# Maximum atomic spin moment and bulk modulus of crystals that contain palladium

I calculated the maximum atomic spin moment and bulk modulus of 6 crystals that contain palladium with PBE, using VASP 6.6.1, and collected the results in the following table.

```
crystal             max. spin moment of an atom (μB)  bulk modulus (GPa)
NiAg2Pd (Pmmm)                                   0.4               126.2
Ni2Pd (CdI2 type)                                0.7               180.4
Mn6FePd (Pm-3)                                   1.2               234.9
Fe3Pd (Cu3Au type)                               2.7               161.9
Mn3PdN (Pm-3m)                                   3.0               151.3
MnPd3 (Cu3Au type)                               3.9               152.1
```

Within this set of crystals, bulk modulus and maximum atomic spin moment showed no clear connection. Of all the crystals in the table, MnPd3 had the largest maximum atomic spin moment (3.9 μB), and NiAg2Pd had the smallest maximum atomic spin moment (0.4 μB).